Calculated values: elastic constant C33, Young's modulus and lattice parameter a of crystals of space group P3m1 that contain arsenic

The following table gives calculated elastic constant C33, Young's modulus and lattice parameter a for 13 crystals of space group P3m1 that contain arsenic. The calculations used PBEsol as implemented in VASP. Whether all of these crystals can be prepared is not shown by such calculations, and several exist only in theory.

| crystal | C33 (GPa) | Young's modulus (GPa) | a (Å) |
|---|---|---|---|
| B3SbAsP | 327.4 | 266 | 3.43 |
| B3BiSbAs | 248.4 | 199 | 3.65 |
| GaB2As3 | 255.2 | 177 | 3.57 |
| AlB2Sb2As | 209.5 | 152 | 3.79 |
| Al2Ga2SbAs3 | 136.0 | 89 | 4.08 |
| Ga2InAs3 | 127.6 | 87 | 4.10 |
| In6AsP5 | 121.1 | 81 | 4.18 |
| GaIn2As2N | 150.9 | 81 | 3.93 |
| Ga3InSb2As2 | 119.4 | 78 | 4.23 |
| Al3Ga3Sb5As | 116.0 | 76 | 4.27 |
| AlInSbAs | 111.2 | 68 | 4.32 |
| GaIn2Sb2As | 90.8 | 60 | 4.42 |
| Ca2AsCl | 67.0 | 29 | 4.31 |

The Young's modulus ranges from 29 GPa for Ca2AsCl to 266 GPa for B3SbAsP. In most pairs of crystals, the one whose Young's modulus is higher also has the higher elastic constant C33. One departure from the trend concerns Ga2InAs3 and GaIn2As2N. The Young's modulus is 87 GPa for Ga2InAs3 and 81 GPa for GaIn2As2N, while the elastic constant C33 is 127.6 GPa and 150.9 GPa respectively, so the elastic constant C33 of Ga2InAs3 is lower. A mean Young's modulus of 198 GPa applies to the 4 crystals that contain boron, while the rest average 72 GPa.